Below are the change in volume per atom, distance to the site's neighbours and substitution energy of 10 aluminium-doped crystals. The calculations used PET-MAD-S 1.6 as implemented in UPET 0.3.1.

| crystal | crystal structure | defect | change in volume (%) | mean distance to neighbours (Å) | substitution energy (eV) |
|---|---|---|---|---|---|
| CdS | wurtzite | Al-doped, cell of 36 atoms | -1.487 | 2.3055 | -0.874 |
| Cs2SiSe4 | C2/m | Al-doped, cell of 28 atoms | 0.074 | 2.3879 | -0.330 |
| SiGe | I-4m2 | Al-doped, cell of 30 atoms | 0.911 | 2.4435 | 0.244 |
| SiSn | Cm | Al-doped, cell of 32 atoms | 0.397 | 2.6244 | -0.118 |
| W2MoSi6 | C2/m | Al-doped, cell of 27 atoms | 0.604 | 2.6291 | -0.022 |
| HfTiSi2 | Pmn2_1 | Al-doped, cell of 32 atoms | 0.705 | 2.6726 | 0.734 |
| Mo3Si | Fm-3m | Al-doped, cell of 32 atoms | 0.681 | 2.7087 | -0.201 |
| GaMo3 | Pm-3n | Al-doped, cell of 32 atoms | 0.050 | 2.7684 | -0.326 |
| YTi2Ga4 | I4/mmm | Al-doped, cell of 28 atoms | 0.169 | 2.7922 | 0.191 |
| Nb3Sn | Pm-3n | Al-doped, cell of 32 atoms | -0.737 | 2.9044 | -0.069 |

Compared pair by pair, the crystal whose change in volume per atom is larger usually has the higher substitution energy too. The tendency does not hold for Al-doped Mo3Si and Al-doped YTi2Ga4. Although Al-doped Mo3Si has a larger change in volume per atom (0.681 % against 0.169 %), its substitution energy of -0.201 eV is lower than the 0.191 eV of Al-doped YTi2Ga4. Also compare Al-doped Cs2SiSe4 with Al-doped Nb3Sn. Although the change in volume per atom of Al-doped Cs2SiSe4 is larger (0.074 % versus -0.737 %), its substitution energy is lower (-0.330 eV versus -0.069 eV). Of all entries, Al-doped HfTiSi2 has the highest substitution energy (0.734 eV) and Al-doped CdS the lowest substitution energy (-0.874 eV).

Each defect is neutral, and its energy is taken relative to the pure elements, with which atoms are exchanged.